Calculated values of densities of states near the Fermi level for 9 crystals of space group P4/mmm follow. Method: LDA. Program: SIESTA 5.4.2. Geometries come from an earlier relaxation with r2SCAN. The mean atomic mass requires no calculation beyond the formula.

```
crystal      mean atomic mass (u)  DOS within 0.2 eV of the Fermi level (states/eV per atom)
NbAl6Mo                      43.8                                                       0.51
Ba2NbFeO6                    51.9                                                       0.26
NiRuSi2                      54.0                                                       0.35
Mn2AlCo4Ge                   55.7                                                       0.42
TiGa3                        64.3                                                       0.66
TiTa2Nb2Ru5                 110.1                                                       0.90
Ta2VMo3                     116.8                                                       0.69
Ta2NbMo3                    123.8                                                       0.61
GaPt6As                     164.4                                                       0.70
```

The highest density of states near the Fermi level belongs to TiTa2Nb2Ru5, at 0.90 states/eV per atom. The lowest density of states near the Fermi level belongs to Ba2NbFeO6, at 0.26 states/eV per atom. Where the mean atomic mass is higher, the density of states near the Fermi level is usually higher too. NiRuSi2 has a higher mean atomic mass than NbAl6Mo (54.0 u against 43.8 u). Its density of states near the Fermi level is nevertheless lower: 0.35 states/eV per atom against 0.51 states/eV per atom.